Computed band gap and ionisation energy for a set of films that contain selenium

The table below lists the band gap and ionisation energy of 14 films that contain selenium, as calculated with LDA in PySCF. These calculations start from structures relaxed in a preceding step with r2SCAN.

\begin{tabular}{lrrrr}
\hline
crystal & crystal structure & film & band gap (eV) & ionisation energy (eV) \\
\hline
Cd3SeS2(110) & Cmc2\_1 & 6.3 Å & 1.84 & 6.1 \\
Cd2TeSe(11-20) & P3m1 & 8.9 Å & 1.41 & 5.8 \\
CdSe(110) & zinc blende & 8.8 Å & 1.27 & 5.9 \\
SnPb2Se3(100) & I4/mmm & 4.3 Å & 1.24 & 5.0 \\
HgSe(110) & zinc blende & 4.3 Å & 1.19 & 5.5 \\
Pb7SeS6(110) & C2/m & 8.3 Å & 1.07 & 5.0 \\
Ge2TeSe(010) & Cm & 8.1 Å & 0.84 & 5.1 \\
Pb3Se2S(001) & Immm & 12.8 Å & 0.83 & 4.9 \\
Cd2SeS(100) & P4/nmm & 4.0 Å & 0.79 & 5.4 \\
Ag3PSe4(100) & Pmn2\_1 & 11.8 Å & 0.73 & 5.4 \\
Pb2SeS(100) & P4/nmm & 6.4 Å & 0.66 & 4.9 \\
PdTeSe(11-20) & P3m1 & 3.9 Å & 0.55 & 4.8 \\
Pb5SeS4(100) & C2/m & 18.5 Å & 0.54 & 4.8 \\
PtSnSe(001) & P2\_13 & 9.5 Å & 0.49 & 5.4 \\
\hline
\end{tabular}

The two properties tend to move together: where the band gap is larger, the ionisation energy is usually higher too. The comparison between Pb3Se2S(001) and PtSnSe(001) departs from this pattern, since Pb3Se2S(001) has the larger band gap, 0.83 eV against 0.49 eV, while its ionisation energy is lower, 4.9 eV against 5.4 eV. Likewise, SnPb2Se3(100) has a larger band gap than Cd2SeS(100) (1.24 eV against 0.79 eV), and still the ionisation energy of SnPb2Se3(100) is lower, with 5.0 eV compared with 5.4 eV. The 4 crystals that contain cadmium have a mean ionisation energy of 5.8 eV, while the remaining crystals average 5.1 eV.